## Table of effective hole mass, electron affinity and ionisation energy for sheets that contain selenium

Listed below are 13 sheets that contain selenium with their effective hole mass, electron affinity and ionisation energy. These are calculated values, obtained with r2SCAN in VASP. For the structures themselves, I relied on an earlier relaxation with r2SCAN+D3(BJ).

\begin{tabular}{lrrrr}
\hline
crystal & form & hole mass (mₑ) & electron affinity (eV) & ionisation energy (eV) \\
\hline
GaSe & 2 layers & 2.225 & 3.621 & 5.342 \\
WMoTeSe3 & 2 layers & 1.110 & 3.656 & 4.718 \\
Ga2SeS & 2 layers & 3.497 & 3.668 & 5.914 \\
W2Se3S & single layer & 0.425 & 3.705 & 5.436 \\
InSe & 2 layers & 2.595 & 3.796 & 5.647 \\
MoSe2 & single layer & 0.600 & 3.977 & 5.549 \\
Mo2TeSe2S & 2 layers & 1.827 & 4.130 & 5.472 \\
BiSbTe2Se & 2 layers & 0.566 & 4.442 & 5.110 \\
Bi2Te2Se & 2 layers & 0.576 & 4.545 & 5.370 \\
ZrHf2Se2S4 & single layer & 0.241 & 5.067 & 6.308 \\
Hf3SeS5 & 3 layers & 0.273 & 5.112 & 6.524 \\
Sn2SeS3 & 2 layers & 0.470 & 5.116 & 6.583 \\
Sn3Se4S2 & 2 layers & 0.361 & 5.236 & 6.388 \\
\hline
\end{tabular}

At 6.583 eV, the ionisation energy of Sn2SeS3 is the highest in the table. That of WMoTeSe3, at 4.718 eV, is the lowest. There is a general tendency for the ionisation energy to be higher where the electron affinity is larger. This does not hold for BiSbTe2Se and Ga2SeS. The electron affinity of BiSbTe2Se is larger, at 4.442 eV against 3.668 eV, but its ionisation energy is lower, at 5.110 eV against 5.914 eV. Averaged over the 7 crystals that contain sulfur, the ionisation energy is 6.089 eV. For the remaining crystals it is 5.289 eV. The electron affinity is 3.656 eV for WMoTeSe3 and 3.668 eV for Ga2SeS, practically the same. The ionisation energy, by contrast, is 4.718 eV and 5.914 eV respectively.